## Calculated minimum direct gaps for crystals that contain oxygen

For 13 crystals that contain oxygen, the table gives the minimum direct gaps as calculated in VASP 6.6.1 at the r2SCANh level. The crystal structures were relaxed with HSE06 before these calculations. The column for mean atomic mass comes from the formula, not from the calculations.

```
crystal,structure,mean atomic mass (u),minimum direct gap (eV)
LiVO3,R-3,21.18,3.89
VCuO3,R-3,32.50,1.51
NaNbO3,P4mm,32.78,3.91
SrCaO2,R-3m,39.92,4.96
Ca2HfTiO6,P4/mmm,40.25,3.43
VAgO3,R-3,41.36,2.59
CdTiO3,I4/mcm,41.65,3.16
Sr2HfTiO6,P4/mmm,49.76,3.47
Ba2HfTiO6,P4/mmm,59.70,3.23
Ge2Bi2O7,Fd-3m,61.38,4.38
Ba2SnO4,I4/mmm,65.34,4.68
ScAuO2,R-3m,68.48,2.99
Sn2Bi2O7,Fd-3m,69.76,4.18
```

In this table the mean atomic mass and the minimum direct gap show no clear relation. In the series Ca2HfTiO6 3.43 eV, Sr2HfTiO6 3.47 eV, Ba2HfTiO6 3.23 eV, one element moves down its group, but the minimum direct gap does not change in one direction throughout. SrCaO2 has the largest minimum direct gap in the table, 4.96 eV, and VCuO3 has the smallest minimum direct gap, 1.51 eV. Averaged over the 3 crystals that contain vanadium, the minimum direct gap is 2.66 eV. For the rest it is 3.84 eV.